### Calculated minimum optical phonon frequency, lattice parameter a and formation energy for crystals with the cubic Laves structure

Using PET-OMat-S in UPET, we calculated the minimum optical phonon frequency, lattice parameter a and formation energy of 8 crystals with the cubic Laves structure, which the table below summarizes.

| crystal | min. optical phonon at Γ (cm⁻¹) | a (Å) | formation energy (eV/atom) |
|---|---|---|---|
| NbRu2 | -73.66 | 7.22 | -0.012 |
| Cu2Ag | 64.49 | 6.95 | 0.056 |
| LaAl2 | 100.70 | 8.15 | -0.509 |
| LuAl2 | 107.94 | 7.75 | -0.487 |
| ZrCo2 | 111.43 | 6.90 | -0.326 |
| YAl2 | 151.86 | 7.88 | -0.549 |
| ScAl2 | 164.61 | 7.59 | -0.496 |
| CaAl2 | 178.39 | 8.02 | -0.332 |

Values of the formation energy lie between -0.549 eV/atom, for YAl2, and 0.056 eV/atom, for Cu2Ag. Where the lattice parameter a is larger, the formation energy is usually lower.

CaAl2 departs from this trend. Its lattice parameter a is larger than that of ScAl2 (8.02 Å against 7.59 Å), yet its formation energy is higher (-0.332 eV/atom against -0.496 eV/atom). Separating the 5 crystals that contain aluminium from the rest gives a mean formation energy of -0.475 eV/atom for this group and -0.094 eV/atom for the remainder.

Any negative frequency in the phonon table corresponds to an imaginary mode. Such a mode means that the structure is not stable as given.